### Calculated densities of states near the Fermi level of crystals that contain tantalum

Here we look at 11 crystals that contain tantalum. Their densities of states near the Fermi level were calculated in FLEUR with PBEsol, and the table below shows the results. Before these calculations, all structures were relaxed with a different method, rev-vdW-DF2. The mean atomic mass is included for comparison. It follows from the formula rather than from any calculation.

| crystal | structure | mean atomic mass (u) | DOS within 0.2 eV of the Fermi level (states/eV per atom) |
|---|---|---|---|
| TaNbTe3Se | P3m1 | 123 | 1.001 |
| TaSe2 | CdI2 type | 113 | 0.507 |
| TaPtSe4 | P2/m | 115 | 0.539 |
| TaWSe4 | P2/m | 113 | 0.495 |
| TaPtSnS6 | P3m1 | 76 | 0.234 |
| TaWTe3Se | P3m1 | 138 | 0.633 |
| TiTaTe3Se | P3m1 | 115 | 0.734 |
| TaMoSe4 | P-6m2 | 99 | 0.433 |
| TaMoS4 | P-6m2 | 68 | 0.390 |
| TaSnTe3Se | P3m1 | 127 | 0.815 |
| TaMoTe2S2 | P-6m2 | 99 | 0.704 |

On the whole, the density of states near the Fermi level rises along with the mean atomic mass: where the mean atomic mass is higher, the density of states near the Fermi level is usually higher too. You can see an exception in TaSe2 and TaMoTe2S2: TaSe2 has the higher mean atomic mass of the two, 113 u compared with 99 u, and still its density of states near the Fermi level (0.507 states/eV per atom) is lower than that of TaMoTe2S2 (0.704 states/eV per atom). You will find one more exception when you look at TaWTe3Se and TaNbTe3Se: the mean atomic mass of TaWTe3Se is higher, 138 u against 123 u, while its density of states near the Fermi level is still lower, 0.633 states/eV per atom compared with 1.001 states/eV per atom. For the 5 crystals in the table that contain tellurium, the density of states near the Fermi level averages 0.777 states/eV per atom. The other crystals have a mean density of states near the Fermi level of 0.433 states/eV per atom.

Whether all of these crystals can be made is not something these calculations reveal, and some exist only on paper.